Calculated change in volume per atom and distance to the site's neighbours for point defects in crystals that contain indium

Here are 12 point defects in crystals that contain indium with their change in volume per atom and distance to the site's neighbours. The values come from PBE calculations run in GPAW.

| crystal | crystal structure | defect | change in volume (%) | mean distance to neighbours (Å) |
|---|---|---|---|---|
| InH2F | P4/mmm | Cd-doped, cell of 32 atoms | -0.749 | 1.91 |
| ZnIn2Se4 | I-42m | 25% Si | -1.896 | 2.33 |
| GaIn2As3 | P3m1 | Si-doped, cell of 24 atoms | -1.545 | 2.45 |
| Al2In2SbAs2P | Pmm2 | 25% Se | 2.050 | 2.69 |
| Al2In4Sb5As | P3m1 | Se-doped, cell of 36 atoms | -0.238 | 2.74 |
| Ga3InSb4 | Amm2 | 25% Sn | -0.038 | 2.75 |
| GaInSb2 | P-4m2 | 25% Cd | -0.790 | 2.79 |
| InCuSeS | R3m | Sn-doped, cell of 28 atoms | 1.008 | 2.82 |
| Ga2InBiAs2 | P3m1 | Te-doped, cell of 24 atoms | 0.240 | 2.86 |
| InTe | I4/mcm | 25% Br | 0.048 | 2.89 |
| InCuSe2 | I-42d | 25% Pb | 10.261 | 2.94 |
| AlGa5In2 | Fmmm | 10% Hg | 2.149 | 3.09 |

- The distance to the site's neighbours ranges from 1.91 Å for Cd-doped InH2F up to 3.09 Å for AlGa5In2 with 10% Hg.
- Going up in change in volume per atom, the distance to the site's neighbours mostly goes up as well: a larger change in volume per atom tends to come with a larger distance to the site's neighbours.
- One exception is Al2In2SbAs2P with 25% Se compared with GaInSb2 with 25% Cd: the change in volume per atom of Al2In2SbAs2P with 25% Se is larger (2.050 % against -0.790 %), but its distance to the site's neighbours is smaller, at 2.69 Å against 2.79 Å.
- Cd-doped InH2F also goes against the trend when compared with Si-doped GaIn2As3. Its change in volume per atom is larger at -0.749 % against -1.545 %, while its distance to the site's neighbours is smaller at 1.91 Å against 2.45 Å.